Table of band gap and maximum atomic spin moment for crystals of space group R-3c that contain oxygen

We calculate the band gap and maximum atomic spin moment of 8 crystals of space group R-3c that contain oxygen with LAK, using VASP 6.6.1, and collect the results below. A prior PBEsol relaxation fixes the structures used here. The calculations do not produce the mean atomic mass. The formula determines it.

```
crystal  band gap (eV)  mean atomic mass (u)  max. spin moment of an atom (μB)
MnCO3             3.47                 22.99                              4.56
FeBO3             2.05                 22.93                              4.16
YFeO3             0.00                 38.55                              4.12
FeCO3             0.00                 23.17                              3.69
CoCO3             1.63                 23.79                              2.71
Fe2O3             0.00                 31.94                              2.38
NiCO3             3.34                 23.74                              1.70
V2O3              0.00                 29.98                              1.59
```

A larger band gap usually goes with a lower mean atomic mass in this set. The trend fails for CoCO3 against FeCO3: CoCO3 leads in band gap (1.63 eV against 0.00 eV), but its mean atomic mass is higher (23.79 u against 23.17 u). The mean band gap is 2.11 eV over the 4 crystals that contain carbon and 0.51 eV over the others.